This table contains 14 crystals of space group Cm that contain sulfur together with their band gap, lattice parameter c, bulk modulus and Young's modulus. None of the values were taken from elsewhere, since I calculated all of them with r2SCAN in the unnamed plane-wave code.

```
crystal,band gap (eV),c (Å),bulk modulus (GPa),Young's modulus (GPa)
CdAg2PbTeS3,0.0,7.4330,48,34.5
Hg4Se3S,0.0,7.4891,51,36.9
Hg2SeS,0.0,7.4122,53,37.2
Cd3HgTe2SeS,0.5,6.2608,46,38.4
Hg4SeS3,0.0,7.3325,55,38.5
ZnCd3Te2SeS,1.0,6.1367,50,46.1
Mg2HgSeS2,2.0,5.8131,56,48.3
CdCu2PbTeS3,0.0,7.0472,59,51.2
Cu2HgSnTeSeS2,0.0,7.0249,61,58.0
Sn4TeSe2S5,0.3,7.5782,41,62.1
Cu2HgGeTeSeS2,0.2,6.8080,63,64.3
Cu2HgSiTeSeS2,0.5,6.6835,64,64.9
Zn2HgSeS2,1.2,5.6929,67,69.0
ZnGaCuS3,1.0,6.5385,82,96.6
```

Crystals with a higher Young's modulus mostly have a higher bulk modulus as well, though this is a tendency and not a strict rule. An example that breaks the pattern is Sn4TeSe2S5 compared with Hg2SeS. Its Young's modulus (62.1 GPa) is higher than that of Hg2SeS (37.2 GPa), and still its bulk modulus (41 GPa) is lower than the 53 GPa of Hg2SeS. I split the table into the 3 crystals that contain zinc and the rest. The first group has a mean Young's modulus of 70.6 GPa, the second one of 48.6 GPa. The crystals Cu2HgSiTeSeS2 64.9 GPa, Cu2HgGeTeSeS2 64.3 GPa, Cu2HgSnTeSeS2 58.0 GPa differ only in one element, which moves down a group. Along this series the Young's modulus decreases every time.